# Crystals that contain calcium: refractive index, effective hole mass and birefringence

We use VASP with PBEsol to calculate the refractive index, effective hole mass and birefringence of 12 crystals that contain calcium. The table shows the results.

\begin{tabular}{lrrrr}
\hline
crystal & structure & long-wavelength refractive index & hole mass (mₑ) & birefringence, extraordinary less ordinary index \\
\hline
Ca2MgSe3 & P-3m1 & 2.476 & 0.388 & 0.01 \\
Ca4Se3O & Pm-3m & 2.367 & 0.561 & 0.00 \\
Ca3SeS2 & P-6m2 & 2.336 & 0.668 & 0.06 \\
Ca4S3O & Pm-3m & 2.248 & 0.681 & 0.00 \\
CaLa2S4 & I-42d & 2.801 & 0.796 & 0.01 \\
Na3CaYTe4 & P-43m & 2.226 & 0.879 & 0.00 \\
SrCaO2 & P-3m1 & 1.973 & 1.012 & 0.00 \\
Ca2ScTaO6 & Fm-3m & 2.189 & 1.251 & 0.00 \\
BaCaScTaO6 & F-43m & 2.217 & 1.280 & 0.00 \\
BaCaTiO4 & I4mm & 2.289 & 1.329 & -0.05 \\
Ca2HfO4 & I4/mmm & 2.043 & 1.357 & 0.05 \\
CaBr2 & rutile & 1.802 & 1.617 & 0.03 \\
\hline
\end{tabular}

As a rule, the table shows a lower refractive index for crystals whose effective hole mass is larger. The trend breaks for BaCaTiO4 and SrCaO2. Although the effective hole mass of BaCaTiO4 is larger (1.329 mₑ, compared with 1.012 mₑ for SrCaO2), the refractive index of BaCaTiO4 is higher (2.289, compared with 1.973).

CaLa2S4 has the highest refractive index in the table (2.801), and CaBr2 has the lowest refractive index (1.802). Taking the 3 crystals that contain sulfur as one group, we obtain a mean refractive index of 2.462. The other crystals give 2.176.